### Crystals of 5 elements: effective electron mass and band gap

SCAN calculations in VASP supplied the effective electron mass and band gap of the 6 crystals of 5 elements in the following table. Geometries were taken from a prior relaxation with HSE06. Unlike the other quantities, the mean atomic mass requires no calculation beyond the formula.

| crystal | structure | mean atomic mass (u) | electron mass (mₑ) | band gap (eV) |
|---|---|---|---|---|
| Na2InH4ClO4 | P4/nmm | 22.0 | 0.472 | 3.995 |
| Na2InH4IO4 | P4/nmm | 29.6 | 0.395 | 3.627 |
| Na2InH4O4F | P4/nmm | 20.7 | 0.536 | 3.747 |
| BaCaInRuO6 | F-43m | 48.9 | 1.623 | 1.101 |
| BaCaGaRuO6 | F-43m | 44.4 | 1.140 | 0.820 |
| Na2InH4BrO4 | P4/nmm | 25.7 | 0.430 | 3.869 |

The mean atomic mass and the band gap broadly run against each other: crystals whose mean atomic mass is higher mostly have a smaller band gap. An exception is Na2InH4ClO4: its mean atomic mass is higher than that of Na2InH4O4F (22.0 u against 20.7 u), yet its band gap is larger (3.995 eV against 3.747 eV).